## Computed formation energy, density of states near the Fermi level and volume per atom for a set of crystals that contain ruthenium

We calculated the formation energy, density of states near the Fermi level and volume per atom of 8 crystals that contain ruthenium at the PBE level with GPAW. The values are listed in the table below. The mean atomic mass is fixed by the chemical formula and is therefore not a result of the calculations.

| crystal | formation energy (eV/atom) | mean atomic mass (u) | DOS within 0.2 eV of the Fermi level (states/eV per atom) | volume per atom (Å³) |
|---|---|---|---|---|
| Ni3RuSi4 (R3) | -0.5021 | 49 | 0.350 | 11.9 |
| Al6Cu2Ru (P-3m1) | -0.2286 | 43 | 0.392 | 16.6 |
| Al4CoRu (R-3m) | -0.2961 | 45 | 0.521 | 16.0 |
| Al4AgPtRu2 (R-3m) | -0.5564 | 77 | 0.594 | 14.4 |
| Ti2RuMo (P2/m) | -0.2497 | 73 | 1.097 | 15.3 |
| NbCoRu2 (P4/mmm) | -0.1496 | 88 | 1.157 | 13.9 |
| Ru3Si (Fm-3m) | 0.0422 | 83 | 1.318 | 13.7 |
| IrRu (CsCl type) | 0.6042 | 147 | 1.776 | 14.7 |

The formation energy ranges from -0.5564 eV/atom for Al4AgPtRu2 to 0.6042 eV/atom for IrRu. In most cases, a crystal whose formation energy is higher also has a density of states near the Fermi level that is higher. Al6Cu2Ru and Al4AgPtRu2 provide a counterexample. The formation energy of Al6Cu2Ru is higher (-0.2286 eV/atom against -0.5564 eV/atom), but the density of states near the Fermi level of Al6Cu2Ru is lower (0.392 states/eV per atom against 0.594 states/eV per atom). The mean formation energy is -0.3604 eV/atom for the 3 crystals that contain aluminium and -0.0510 eV/atom for those that do not.